The table below gives the minimum direct gap, elastic constant C33 and linear thermal expansion coefficient at 300 K of 14 crystals of space group P-4m2, calculated with PBEsol in Quantum ESPRESSO 7.5.

| crystal | minimum direct gap (eV) | C33 (GPa) | linear thermal expansion at 300 K (×10⁻⁶/K) |
|---|---|---|---|
| Si7Sn | 0.3 | 139.3 | 2.9 |
| Cd2TeS | 0.4 | 60.2 | 4.7 |
| Si3Ge | 0.5 | 146.2 | 3.2 |
| Si7Ge | 0.6 | 151.8 | 2.9 |
| Cd2SeS | 0.7 | 68.5 | 3.9 |
| Zn2TeSe | 0.9 | 78.6 | 7.8 |
| GaAl3As4 | 1.3 | 108.0 | 4.5 |
| MgZnTe2 | 1.5 | 60.2 | 5.7 |
| Zn2SeS | 1.6 | 98.0 | 7.1 |
| GeSiC2 | 1.8 | 351.3 | 2.8 |
| ScAlN2 | 2.9 | 227.0 | 3.3 |
| AlBN2 | 2.9 | 515.7 | 3.3 |
| ZnBeS2 | 3.1 | 133.9 | 6.5 |
| GaBN2 | 3.5 | 504.3 | 3.6 |

There is a general tendency for the elastic constant C33 to be lower where the linear thermal expansion coefficient at 300 K is larger. For GaBN2 and Si7Sn the tendency is reversed. The linear thermal expansion coefficient at 300 K is 3.6 ×10⁻⁶/K for GaBN2 and 2.9 ×10⁻⁶/K for Si7Sn, while the elastic constant C33 is 504.3 GPa and 139.3 GPa, so that the elastic constant C33 of GaBN2 is higher despite its larger linear thermal expansion coefficient at 300 K. A further exception concerns ZnBeS2 and Cd2SeS: ZnBeS2 has the larger linear thermal expansion coefficient at 300 K of the two (6.5 ×10⁻⁶/K against 3.9 ×10⁻⁶/K), yet its elastic constant C33 is higher than that of Cd2SeS (133.9 GPa against 68.5 GPa).